We calculated the formation energies of 19 crystals that contain germanium. The method was PBE. The calculations ran in Quantum ESPRESSO. The column with the mean atomic mass needs no calculation. The formula determines it.

```
crystal              mean atomic mass (u)  formation energy (eV/atom)
GeBiSbTe4 (C2/m)                    130.5                       -0.01
WGe2 (I4/mmm)                       109.7                        0.07
Hf4Ni4SiGe3 (P-43m)                  99.6                       -0.75
GeSnSe2 (Cmc2_1)                     87.3                       -0.32
AlMo6Ge (Pm-3)                       84.4                       -0.21
Ge3Sn (P3m1)                         84.1                        0.06
Ge4SnSe5 (R-3m)                      80.4                       -0.25
Ni4Pt4Si7Ge (Pm)                     80.3                       -0.57
GePbC2 (P6_3mc)                      76.0                        1.04
CdCo6Ge6 (P6/mmm)                    69.4                       -0.08
Mn3Ge (P6_3/mmc)                     59.4                       -0.06
Zr2Si3Ge (C2/m)                      56.6                       -0.65
Ni3Si2Ge (Pmmn)                      50.8                       -0.34
Ti3Ni3Si2Ge (P-6)                    49.8                       -0.76
GeSnO3 (Cm)                          47.9                       -1.31
ZrGeO3 (P4mm)                        42.4                       -2.22
CrGeO4 (Cmmm)                        31.4                       -1.72
SiGeO4 (C2)                          27.5                       -2.18
SiGeO4 (Pmmm)                        27.5                       -2.05
```

- The highest formation energy in the table belongs to GePbC2, at 1.04 eV/atom. The lowest belongs to ZrGeO3, at -2.22 eV/atom.
- Crystals with a higher formation energy mostly have a higher mean atomic mass as well.
- An exception is Mn3Ge. Its formation energy of -0.06 eV/atom is higher than the -0.75 eV/atom of Hf4Ni4SiGe3. Its mean atomic mass of 59.4 u is lower than the 99.6 u of Hf4Ni4SiGe3.
- GePbC2 and GeSnSe2 are another exception. GePbC2 has the higher formation energy, with 1.04 eV/atom against -0.32 eV/atom. Yet its mean atomic mass of 76.0 u is lower than that of GeSnSe2, which is 87.3 u.
- Hf4Ni4SiGe3 (-0.75 eV/atom) and Ti3Ni3Si2Ge (-0.76 eV/atom) are close in formation energy. In mean atomic mass they are far apart, at 99.6 u and 49.8 u.